**Table of computed surface energy and minimum direct gap for films that contain nitrogen**

This table gives calculated values of the surface energy and minimum direct gap for 20 films that contain nitrogen. The calculations used PBEsol and were carried out in VASP.

```
crystal,crystal structure,film,surface energy (J/m²),minimum direct gap (eV)
Sc2AlN3(10-10),P-3m1,8.0 Å,3.21,0.83
BN(110),zinc blende,5.1 Å,3.07,3.24
ScN(110),rock salt,6.3 Å,2.73,1.05
GaPN2O(010),Cm,8.8 Å,2.12,2.98
GaN(110),zinc blende,9.6 Å,1.95,1.66
AlBN2(010),Cm,5.3 Å,1.94,1.97
YAlN2(11-20),R-3m,9.6 Å,1.87,1.52
Al2GaInN4(010),Cm,6.5 Å,1.83,1.61
AlGa3In2N6(10-10),P31m,9.9 Å,1.59,1.21
InN(110),zinc blende,5.3 Å,1.50,0.75
Sn3N4(0001),P6_3/m,6.9 Å,1.38,0.22
ScAl2InN4(110),Imma,6.5 Å,1.09,1.30
YSc2AlInN5(010),Imm2,6.9 Å,1.03,0.85
YScInN3(110),I4mm,7.0 Å,1.00,0.86
AlB3P2N2(010),Cm,7.6 Å,0.72,0.91
Zn2NCl(100),Pna2_1,9.1 Å,0.71,1.95
AlGaPN(010),Cm,3.5 Å,0.64,2.84
MgCd2C3N6(010),C2/m,5.2 Å,0.54,2.38
HfWN2O2(010),Pc,5.0 Å,0.52,2.37
GaInAsN(11-20),P3m1,3.6 Å,-0.01,1.38
```

Among the crystals in the table, BN(110) has the largest minimum direct gap, at 3.24 eV, and Sn3N4(0001) has the smallest minimum direct gap, at 0.22 eV. The minimum direct gap does not follow the surface energy in any recognizable way across the crystals listed. The 5 crystals that contain scandium have a mean minimum direct gap of 0.98 eV, while the remaining crystals have a mean of 1.80 eV.